Computed values of maximum gap near the Fermi level, maximum shift of a host atom and defect formation energy for point defects in crystals that contain selenium

For 14 point defects in crystals that contain selenium, the maximum gap near the Fermi level, maximum shift of a host atom and defect formation energy were calculated with PBE+D3, using CP2K 2026.2. The results are given in the table below.

```
crystal,crystal structure,defect,max. gap near the Fermi level (eV),max. shift of a host atom (Å),defect formation energy (eV)
Zn3CdSe2S2,P3m1,"Se vacancy (next to 3 Cd and 1 Zn), cell of 31 atoms",1.48,0.6,1.68
Al2SeS,P-6m2,"S interstitial, +1.5% biaxial strain in the (0001) plane, cell of 33 atoms",1.20,0.7,-0.95
Cd2TeSe,P-4m2,"Se vacancy, cell of 31 atoms",1.13,0.8,2.67
Al4Se3S,P3m1,"Se vacancy (site 3 of 3), cell of 31 atoms",0.71,0.2,3.37
SnSeS,P6_3mc,"S-on-Se antisite, +1.6% biaxial strain in the (0001) plane, cell of 24 atoms",0.50,0.0,-0.17
Te2Se7,P1,"Se vacancy (site 5 of 7), cell of 35 atoms",0.46,0.2,1.18
Cd3SeS2,P3m1,"Cd interstitial, cell of 37 atoms",0.45,0.2,1.94
SiSnSe2S2,Pm,"Se interstitial, cell of 25 atoms",0.41,0.7,0.79
Al4TeSe2S,P3m1,"Se vacancy (site 1 of 2), cell of 31 atoms",0.34,0.2,3.61
Sn4SeS7,Pm,"S vacancy (site 4 of 7), cell of 23 atoms",0.30,0.7,1.54
Hg2TeSe,R3m,"Te vacancy, cell of 27 atoms",0.30,0.9,1.49
Sn4Se3S5,Pm,"S vacancy (site 5 of 5), cell of 23 atoms",0.28,0.7,1.52
Sb2TeSe2,R3m,"Sb-on-Se antisite (6-fold site), +3% biaxial strain in the (0001) plane, cell of 35 atoms",0.24,0.1,1.27
InSb3Te3Se3,P1,"Te vacancy (next to 2 In and 1 Sb), cell of 29 atoms",0.20,1.5,1.05
```

Among these crystals, the maximum gap near the Fermi level of the Se vacancy in Zn3CdSe2S2 is the largest, at 1.48 eV. That of the Te vacancy in InSb3Te3Se3 is the smallest, at 0.20 eV. The maximum shift of a host atom and the maximum gap near the Fermi level show no clear relation in this table. Averaged over the 3 crystals that contain cadmium, the maximum gap near the Fermi level is 1.02 eV. For the remaining crystals the mean is 0.45 eV. Only neutral defects are treated here, and the energies assume that atoms are exchanged with the pure elements.